## Maximum zone-centre phonon frequency without LO shift and density of states near the Fermi level of crystals of three elements

Here we give the maximum zone-centre phonon frequency without LO shift and density of states near the Fermi level for 12 crystals of three elements. These are calculated values, obtained with PBEsol in VASP.

```
crystal                    max. phonon at Γ, no LO shift (cm⁻¹)  DOS within 0.2 eV of the Fermi level (states/eV per atom)
LuInCu2 (Heusler)                                        162.15                                                       0.33
Zn2TeS (P4/mmm)                                          189.15                                                       0.29
In4NiCu (P4/mmm)                                         195.00                                                       0.35
TaRuW2 (F-43m)                                           195.73                                                       0.74
TaCu2Rh (P4/mmm)                                         216.92                                                       1.02
AlNiAg2 (F-43m)                                          234.63                                                       0.41
HfGeS (P4/nmm)                                           305.68                                                       0.15
TiAlAu (P6_3/mmc)                                        331.55                                                       0.91
ZrTiSi (P4/nmm)                                          357.03                                                       0.85
Ni4PtSi5 (P4/mmm)                                        365.12                                                       0.32
ZrTaN2 (P-6m2)                                           661.11                                                       0.36
ScTiO3 (cubic perovskite)                                715.98                                                       0.53
```

Across the table, the density of states near the Fermi level does not follow the maximum zone-centre phonon frequency without LO shift in any obvious way.